Band gap, maximum zone-centre phonon frequency without LO shift and minimum optical phonon frequency computed for crystals of space group P3m1 that contain selenium

Using SIESTA 5.4.2 at the vdW-DF-cx level, we obtain the band gap, maximum zone-centre phonon frequency without LO shift and minimum optical phonon frequency for 8 crystals of space group P3m1 that contain selenium. The table below summarizes them. The calculations do not produce the mean atomic mass. We obtain it from the formula.

\begin{tabular}{lrrrr}
\hline
crystal & mean atomic mass (u) & band gap (eV) & max. phonon at Γ, no LO shift (cm⁻¹) & min. optical phonon at Γ (cm⁻¹) \\
\hline
CrWSe2S2 & 76.32 & 0.000 & 441 & 32.42 \\
MgCd2SeS2 & 65.37 & 1.514 & 353 & 38.50 \\
MgZnSeS & 50.18 & 2.076 & 351 & 71.87 \\
MgZnSe2 & 61.91 & 1.746 & 298 & 55.56 \\
ZnCdSeS & 72.21 & 0.775 & 286 & 38.58 \\
Ga3InTe2Se2 & 92.14 & 0.346 & 286 & 18.14 \\
MgHgSe2 & 95.71 & 0.449 & 271 & 35.32 \\
InCuSe2 & 84.08 & 0.000 & 225 & 33.96 \\
\hline
\end{tabular}

A mean band gap of 1.446 eV characterizes the 4 crystals that contain magnesium, compared with 0.280 eV for the others. On the whole, the minimum optical phonon frequency grows with the band gap, although the trend admits exceptions. Compare Ga3InTe2Se2 with InCuSe2. The band gap of Ga3InTe2Se2 is larger (0.346 eV against 0.000 eV), while its minimum optical phonon frequency is lower (18.14 cm⁻¹ against 33.96 cm⁻¹).